Below are calculated values of the longitudinal speed of sound, minimum direct gap and bulk modulus for 15 crystals that contain phosphorus. The method is r2SCAN, and the program is the unnamed code.

| crystal | structure | longitudinal speed of sound (km/s) | minimum direct gap (eV) | bulk modulus (GPa) |
|---|---|---|---|---|
| Na3P | ReO3 type | 4.8 | 0.79 | 14 |
| K4CdP2 | R-3m | 3.7 | 1.26 | 18 |
| Sr2ZnAsP | Cmc2_1 | 4.5 | 0.91 | 49 |
| In5Sb2P3 | I-4m2 | 4.3 | 0.19 | 56 |
| PNO | I2_12_12_1 | 7.1 | 6.28 | 58 |
| In4As3P | Amm2 | 4.3 | 0.28 | 60 |
| In2AsP | P-4m2 | 4.5 | 0.52 | 63 |
| CdP4 | P2_1/c | 5.3 | 0.81 | 64 |
| NaScZn4P4 | P2/m | 5.8 | 0.45 | 77 |
| Ga3As2P | P3m1 | 5.4 | 1.30 | 77 |
| AlGaIn2P4 | Cm | 5.8 | 1.66 | 78 |
| Al4AsP3 | Amm2 | 7.5 | 1.79 | 87 |
| YCd4PO4 | P4/mmm | 4.9 | 0.61 | 100 |
| Ga6PN5 | P31m | 7.2 | 1.77 | 168 |
| AgPO3 | Fd-3m | 7.6 | 1.44 | 233 |

In most cases, a higher longitudinal speed of sound goes with a higher bulk modulus. Compare PNO with YCd4PO4. The longitudinal speed of sound is higher for PNO (7.1 km/s) than for YCd4PO4 (4.9 km/s). Still, the bulk modulus of PNO is lower, at 58 GPa against 100 GPa.

Likewise, Na3P has a higher longitudinal speed of sound than In4As3P (4.8 km/s and 4.3 km/s). Its bulk modulus does not follow. It is lower, with 14 GPa for Na3P and 60 GPa for In4As3P. For PNO and Ga6PN5, the longitudinal speed of sound is nearly the same, 7.1 km/s against 7.2 km/s. The bulk modulus differs clearly, 58 GPa against 168 GPa. The longitudinal speed of sound averages 6.5 km/s over the 3 crystals that contain oxygen. Over the rest it averages 5.3 km/s. These results say nothing about whether each crystal can be made. Some have so far only been described on paper.